Computed values: volume per atom, maximum zone-centre phonon frequency without LO shift and density of crystals of space group P4/nmm

Below are 8 crystals of space group P4/nmm. For each, the volume per atom, maximum zone-centre phonon frequency without LO shift and density were calculated. The calculations used PBEsol in VASP.

```
crystal  volume per atom (Å³)  max. phonon at Γ, no LO shift (cm⁻¹)  density (g/cm³)
NbPO5                    12.0                               1146.48              4.0
TiCu                     13.8                                310.29              6.7
YClO                     16.4                                520.68              4.8
ScTiSi                   17.6                                327.13              3.8
BaCdPF                   21.6                                291.16              5.8
PbSnS2                   24.6                                208.21              6.6
RbAgO                    24.9                                574.54              4.7
PbBrCl                   28.5                                179.39              6.3
```

For TiCu, the density is 6.7 g/cm³. No other crystal here reaches that. At the other end stands ScTiSi, with 3.8 g/cm³. Where the maximum zone-centre phonon frequency without LO shift is higher, the density is mostly lower. TiCu is an exception. Its maximum zone-centre phonon frequency without LO shift is higher than that of PbBrCl, 310.29 cm⁻¹ against 179.39 cm⁻¹. Yet its density is higher, 6.7 g/cm³ against 6.3 g/cm³. Averaged over the 3 crystals that contain oxygen, the density is 4.5 g/cm³. Averaged over the others, it is 5.8 g/cm³.